The table below lists the outward shift of the neighbours, defect formation energy and maximum shift of a host atom of 10 point defects in crystals that contain aluminium. I calculated all values with PBEsol in VASP.

```
crystal      crystal structure                                             defect  mean outward shift of neighbours (Å)  defect formation energy (eV)  max. shift of a host atom (Å)
Al2Ni                CdI2 type                       Ni vacancy, cell of 26 atoms                                -0.090                         1.655                          0.093
Ti2TaNbAl12               Pmmm         Al vacancy (site 6 of 6), cell of 31 atoms                                -0.046                         2.849                          0.112
Ti2Al9W                 P4/mmm         Al vacancy (site 1 of 4), cell of 23 atoms                                -0.036                         1.008                          0.059
AlTc2                   I4/mmm                       Tc vacancy, cell of 26 atoms                                -0.027                         2.580                          0.093
Al3Ru2                  I4/mmm                Al-on-Ru antisite, cell of 25 atoms                                 0.035                        -0.098                          0.137
Sc2AlGa2N5                R-3m                Ga-on-Al antisite, cell of 40 atoms                                 0.037                         2.294                          0.037
Al2CoNi3                  P4mm  Al-on-Ni antisite (site 1 of 3), cell of 24 atoms                                 0.055                        -0.306                          0.138
Sc2AlIn2N5                 R3m                In-on-Al antisite, cell of 40 atoms                                 0.110                         2.937                          0.115
ScAl2In3N6                P3m1         In vacancy (site 3 of 3), cell of 35 atoms                                 0.152                         6.617                          0.271
ScAl2N3                   P3m1                       Sc vacancy, cell of 23 atoms                                 0.158                         9.387                          0.226
```

The outward shift of the neighbours ranges from -0.090 Å for the Ni vacancy in Al2Ni up to 0.158 Å for the Sc vacancy in ScAl2N3. In most cases, the crystal with the larger maximum shift of a host atom also has the larger outward shift of the neighbours. Not every pair follows this. For the Al vacancy in Ti2TaNbAl12 the maximum shift of a host atom is 0.112 Å and for the Ga-on-Al antisite in Sc2AlGa2N5 it is 0.037 Å, so the Al vacancy in Ti2TaNbAl12 has the larger maximum shift of a host atom, yet the outward shift of the neighbours of the Al vacancy in Ti2TaNbAl12, -0.046 Å, is smaller than that of the Ga-on-Al antisite in Sc2AlGa2N5, 0.037 Å.

For these neutral defects, the energies assume that atoms are exchanged with the pure elements.